**The volume per atom, formation energy and density of states near the Fermi level of crystals of four elements**

For 9 crystals of four elements, the table gives the volume per atom, formation energy and density of states near the Fermi level as calculated with PBEsol. The calculations were run in VASP 6.6.1. The mean atomic mass in the table is not a result of the calculations. It follows directly from the chemical formula.

| crystal | volume per atom (Å³) | mean atomic mass (u) | formation energy (eV/atom) | DOS within 0.2 eV of the Fermi level (states/eV per atom) |
|---|---|---|---|---|
| Nb3AlPtW3 (R3) | 16.09 | 131.54 | −0.17 | 1.2 |
| Co2Pt2SnSb (R3m) | 18.20 | 124.75 | 0.01 | 1.5 |
| Ba2CuTeSe6 (I4/m) | 27.58 | 93.96 | −0.84 | 0.2 |
| ZrHf2C2N (P-3m1) | 12.13 | 81.04 | −1.37 | 0.2 |
| GaInSbN (Pmm2) | 20.76 | 80.08 | 0.06 | 0.3 |
| TiCoIrSi2 (Cmme) | 13.75 | 71.04 | −0.70 | 0.6 |
| Cs2AlTlCl6 (P4/mmm) | 30.94 | 70.99 | −1.49 | 0.1 |
| MnFeCo3Ni3 (Pmm2) | 10.53 | 57.96 | −0.01 | 1.2 |
| Zr2TiVSi4 (Pmm2) | 15.85 | 49.20 | −0.58 | 0.5 |

As a general tendency, the density of states near the Fermi level and the formation energy rise together: crystals whose density of states near the Fermi level is higher usually have a higher formation energy. GaInSbN and Nb3AlPtW3 are one counterexample. The density of states near the Fermi level of Nb3AlPtW3 (1.2 states/eV per atom) is higher than that of GaInSbN (0.3 states/eV per atom), but the formation energy of Nb3AlPtW3 (−0.17 eV/atom) is lower than that of GaInSbN (0.06 eV/atom). Looking at the formation energy column, GaInSbN comes out on top with 0.06 eV/atom and Cs2AlTlCl6 at the bottom with −1.49 eV/atom. Whether each of these crystals can be made is not something these calculations show, and some exist only on paper.